### Table of surface energy and mean nearest-neighbour distance for films that contain carbon

The table below gives the surface energy and mean nearest-neighbour distance of 10 films that contain carbon, calculated with PET-OMat-S in UPET 0.3.1.

| crystal | crystal structure | film | surface energy (J/m²) | mean nearest-neighbour distance (Å) |
|---|---|---|---|---|
| HfNb2CN2(010) | Imm2 | 4.4 Å | 1.31 | 2.164 |
| Nb3CN2(010) | Immm | 8.9 Å | 1.08 | 2.144 |
| TaC(11-20) | WC type | 7.6 Å | 2.33 | 2.143 |
| Rb2PdC2(11-20) | P-3m1 | 10.9 Å | 0.26 | 2.109 |
| NbC(110) | zinc blende | 6.8 Å | 1.81 | 2.041 |
| Ti3WCN(010) | Imm2 | 6.4 Å | 1.81 | 2.037 |
| ZrSiC2(10-10) | P6_3mc | 5.7 Å | 1.02 | 1.913 |
| NbWSi2C4(11-20) | P3m1 | 4.7 Å | 1.93 | 1.900 |
| Si5GeC2(010) | Cm | 10.6 Å | 1.04 | 1.887 |
| TiSiC2(10-10) | P6_3mc | 8.3 Å | 1.55 | 1.877 |

If we sort the table by surface energy, TaC(11-20) comes out on top with 2.33 J/m² and Rb2PdC2(11-20) at the bottom with 0.26 J/m². If you look for a link between mean nearest-neighbour distance and surface energy in these data, you will not find a clear one. Nb3CN2(010) and TaC(11-20) have nearly the same mean nearest-neighbour distance, 2.144 Å and 2.143 Å, but clearly different surface energies: 1.08 J/m² and 2.33 J/m².